## Films with (11-20) faces: band gap and ionisation energy

For 9 films with (11-20) faces, the band gap and ionisation energy were calculated with SIESTA at the PBEsol level and are given in the table. Structural relaxation had been carried out beforehand with r2SCAN.

```json
[
  {"crystal": "In5P3N2(11-20)", "crystal structure": "R3m", "film": "7.8 Å", "band gap (eV)": 0.7, "ionisation energy (eV)": 5.096},
  {"crystal": "GaInP2(11-20)", "crystal structure": "R3m", "film": "6.0 Å", "band gap (eV)": 0.5, "ionisation energy (eV)": 5.231},
  {"crystal": "ScGaN2(11-20)", "crystal structure": "P3m1", "film": "6.7 Å", "band gap (eV)": 2.1, "ionisation energy (eV)": 4.269},
  {"crystal": "Si2Ge3Sn(11-20)", "crystal structure": "P3m1", "film": "8.1 Å, H-capped", "band gap (eV)": 1.2, "ionisation energy (eV)": 4.469},
  {"crystal": "In3AsP2(11-20)", "crystal structure": "P3m1", "film": "8.4 Å", "band gap (eV)": 1.3, "ionisation energy (eV)": 5.040},
  {"crystal": "InAlN2(11-20)", "crystal structure": "R3m", "film": "9.9 Å", "band gap (eV)": 0.9, "ionisation energy (eV)": 5.092},
  {"crystal": "GaInAsN(11-20)", "crystal structure": "P3m1", "film": "5.6 Å", "band gap (eV)": 0.5, "ionisation energy (eV)": 5.103},
  {"crystal": "ScInN2(11-20)", "crystal structure": "P3m1", "film": "7.1 Å", "band gap (eV)": 1.4, "ionisation energy (eV)": 4.388},
  {"crystal": "CsLuS2(11-20)", "crystal structure": "R-3m", "film": "4.0 Å", "band gap (eV)": 2.9, "ionisation energy (eV)": 4.767}
]
```

GaInP2(11-20) has the highest ionisation energy (5.231 eV) and ScGaN2(11-20) the lowest (4.269 eV). There is a tendency for the ionisation energy to be lower in crystals whose band gap is larger. CsLuS2(11-20) has a larger band gap than ScInN2(11-20) (2.9 eV against 1.4 eV), but its ionisation energy is higher (4.767 eV against 4.388 eV). The 6 crystals that contain indium have a mean ionisation energy of 4.992 eV. For the others, the mean is 4.502 eV.